## Crystals of the Cu3Au type: Debye temperature, elastic constant C12, shear modulus and lattice parameter a

The Debye temperature, elastic constant C12, shear modulus and lattice parameter a given here for 13 crystals of the Cu3Au type are computed values. They come from MACE-MPA-0 calculations carried out with MACE 0.3.16.

| crystal | elastic Debye temperature (K) | C12 (GPa) | shear modulus (GPa) | a (Å) |
|---|---|---|---|---|
| Ru3Mo | 519.23 | 208 | 167.5 | 3.8683 |
| Ni3Ge | 450.57 | 149 | 84.0 | 3.5763 |
| Ni3Si | 528.09 | 169 | 96.8 | 3.5057 |
| Co3Pt | 435.41 | 161 | 115.5 | 3.6607 |
| NiCu3 | 363.95 | 123 | 54.2 | 3.6054 |
| Cd3Pd | 194.94 | 68 | 23.2 | 4.2582 |
| Al3Fe | 497.75 | 101 | 52.5 | 3.8236 |
| TaRh3 | 448.00 | 203 | 151.0 | 3.9031 |
| MgGa3 | 182.63 | 40 | 10.8 | 4.2128 |
| Al3Ni | 395.98 | 85 | 33.7 | 3.8061 |
| ZnNi3 | 410.55 | 140 | 67.5 | 3.5795 |
| Co3Pd | 466.14 | 141 | 101.2 | 3.6501 |
| Pt3Sn | 222.44 | 177 | 50.0 | 4.0580 |

Of all crystals listed, Ni3Si has the highest Debye temperature (528.09 K). MgGa3 has the lowest Debye temperature (182.63 K). There is a tendency for shear modulus and Debye temperature to move in the same direction. Crystals with a higher shear modulus mostly show a higher Debye temperature. An example against the trend is Co3Pt. Its shear modulus of 115.5 GPa exceeds the 52.5 GPa of Al3Fe. Its Debye temperature of 435.41 K is nonetheless lower than that of Al3Fe, which is 497.75 K.